### Table of volume per atom, density and density of states near the Fermi level for crystals that contain palladium

Listed below are 7 crystals that contain palladium. For each, the volume per atom, density and density of states near the Fermi level were calculated with AM05, using SIESTA 5.4.2.

| crystal | volume per atom (Å³) | density (g/cm³) | DOS within 0.2 eV of the Fermi level (states/eV per atom) |
|---|---|---|---|
| Fe2Pd (Fmmm) | 12.6 | 9.6 | 0.82 |
| PdPt3 (Cmmm) | 14.7 | 19.5 | 1.82 |
| Ag3Pd3Sn2 (Pmm2) | 16.9 | 10.8 | 0.38 |
| PdGe (Pnma) | 15.9 | 9.3 | 0.26 |
| PdSn (Pnma) | 19.1 | 9.8 | 0.24 |
| LiGa2Pd (Heusler) | 14.2 | 7.4 | 0.23 |
| PdSi (Pnma) | 14.5 | 7.7 | 0.25 |

The highest density in the table belongs to PdPt3, at 19.5 g/cm³. The lowest belongs to LiGa2Pd, at 7.4 g/cm³. Crystals with a higher density mostly have a higher density of states near the Fermi level as well. This is a tendency, and exceptions occur. PdSn and PdGe form an exception. The density of PdSn is 9.8 g/cm³, against 9.3 g/cm³ for PdGe. The density of states near the Fermi level of PdSn is 0.24 states/eV per atom, which is lower than the 0.26 states/eV per atom of PdGe. In the series PdSi 7.7 g/cm³, PdGe 9.3 g/cm³, PdSn 9.8 g/cm³, only one element changes, moving down its group. The density increases every time.